This table gives calculated values of the density, minimum direct gap and mean nearest-neighbour distance for 16 crystals that contain aluminium. The calculations used TPSS and were carried out in VASP 6.6.1. The mean atomic mass follows from the formula of each compound and is included for reference, not as a calculated result.

```
crystal           mean atomic mass (u)  density (g/cm³)  minimum direct gap (eV)  mean nearest-neighbour distance (Å)
AlN (rock salt)                     20             4.06                     5.62                               2.0306
MgAl2O4 (spinel)                    20             3.51                     5.36                               1.9323
AlBN2 (Pca2_1)                      16             3.44                     4.59                               1.6705
AlBN2 (P-4m2)                       16             3.35                     3.14                               1.7009
AlPS4 (I-4)                         31             2.21                     2.80                               2.0994
GaAlN2 (P4/nmm)                     31             5.75                     2.32                               2.0394
InAlN2 (R-3m)                       42             6.64                     2.14                               2.1499
Al5AsP4 (I-4)                       33             2.62                     2.02                               2.3860
AlAs (wurtzite)                     51             3.64                     1.95                               2.4692
Al5SbP4 (I-4)                       38             2.84                     1.73                               2.4070
AlB2AsP2 (P3m1)                     31             3.35                     1.66                               2.0428
AlPN2 (R3m)                         21             3.41                     1.58                               1.8307
InAlN2 (R3m)                        42             5.37                     0.67                               1.9575
ScAlN2 (P4/nmm)                     25             4.10                     0.27                               2.0182
AlInSbAs (Pmm2)                     85             4.81                     0.24                               2.6042
AlIn3N4 (Cm)                        53             6.13                     0.24                               2.0325
```

The table shows a tendency for the minimum direct gap to decrease as the mean atomic mass increases, such that crystals with a higher mean atomic mass mostly have a smaller minimum direct gap. InAlN2 (R-3m) and ScAlN2 do not follow the tendency. The mean atomic mass is 42 u for InAlN2 (R-3m) and 25 u for ScAlN2, so higher for InAlN2 (R-3m), while the minimum direct gap of InAlN2 (R-3m) (2.14 eV) is larger than that of ScAlN2 (0.27 eV).